The table lists the minimum direct gap and electron affinity of 6 sheets that contain germanium, calculated with PBE0@PBE in GPAW. Each structure was first relaxed with PBE+D3(BJ).

| crystal | form | minimum direct gap (eV) | electron affinity (eV) |
|---|---|---|---|
| GeSnS4 | single layer | 2.607 | 4.975 |
| SiGe5P6 | 2 layers | 2.107 | 3.564 |
| SiGeP2 | 2 layers | 2.252 | 3.412 |
| GeP | single layer | 3.129 | 3.296 |
| Ge2AsP | single layer | 2.898 | 3.201 |
| NaGeI3 | 2 layers | 4.164 | 2.719 |

The electron affinity mostly falls as the minimum direct gap rises: a larger minimum direct gap tends to come with a smaller electron affinity. GeSnS4 goes against this: its minimum direct gap is larger than that of SiGe5P6 (2.607 eV against 2.107 eV), yet its electron affinity is larger (4.975 eV against 3.564 eV).